Here we have 10 crystals of three elements, and the table gives their maximum zone-centre phonon frequency without LO shift and minimum optical phonon frequency as we calculate them with PET-OMat-S in UPET 0.3.1.

| crystal | max. phonon at Γ, no LO shift (cm⁻¹) | min. optical phonon at Γ (cm⁻¹) |
|---|---|---|
| ErVO4 (I-4m2) | 680 | -453 |
| CrMo3N4 (P-6m2) | 599 | 104 |
| ScInN2 (Pmmn) | 544 | 109 |
| VAlFe2 (Heusler) | 377 | 237 |
| Ta4Al3Ru (Im-3m) | 300 | -123 |
| Fe2CoNi (Pmmm) | 284 | 126 |
| Co3Ni2Ru (Pmmm) | 247 | 93 |
| MgHgTe2 (I-42d) | 243 | 27 |
| CoCuSn2 (P-6m2) | 222 | 72 |
| GaAuPd2 (P4_2/mmc) | 222 | -25 |

VAlFe2 has the highest minimum optical phonon frequency in the table, 237 cm⁻¹, and ErVO4 has the lowest, -453 cm⁻¹. Knowing the maximum zone-centre phonon frequency without LO shift of a crystal here tells us little about its minimum optical phonon frequency. The table lists the phonon frequencies, and a minus sign marks an imaginary one. Any imaginary frequency tells us this form of the structure is unstable.